The table below lists 14 crystals of space group Imm2 that contain selenium with their band gap and minimum optical phonon frequency, all calculated with PBEsol in VASP.

```
crystal	band gap (eV)	min. optical phonon at Γ (cm⁻¹)
Mg4CdSe4S	2.05	43
CaZn2SeS2	1.80	42
MgZn2Se2S	1.69	61
MgZn3CdSe5	1.16	37
Al2SeS2	1.07	51
Zn3CdHgSe5	0.42	26
Zn2HgSe2S	0.37	32
CdHg2Se3	0.00	24
Ta2SeC	0.00	107
ZnHg2Te2Se	0.00	18
Hg5TeSe2S2	0.00	13
Hg3TeSeS	0.00	16
Cd2Hg3Te4Se	0.00	18
Sn2Pb3Te3Se2	0.00	-61
```

For the minimum optical phonon frequency, the range runs from -61 cm⁻¹ for Sn2Pb3Te3Se2 up to 107 cm⁻¹ for Ta2SeC. On the whole, the band gap goes up with the minimum optical phonon frequency: where the minimum optical phonon frequency is higher, the band gap is mostly larger too. For Ta2SeC against MgZn3CdSe5 it works the other way: the higher minimum optical phonon frequency belongs to Ta2SeC (107 cm⁻¹ against 37 cm⁻¹), but the band gap of Ta2SeC is smaller (0.00 eV against 1.16 eV). The 5 crystals that contain tellurium have a mean minimum optical phonon frequency of 1 cm⁻¹, compared with 47 cm⁻¹ for the others.

In the phonon table, negative frequencies stand for imaginary ones, which means the structure is not stable in this form.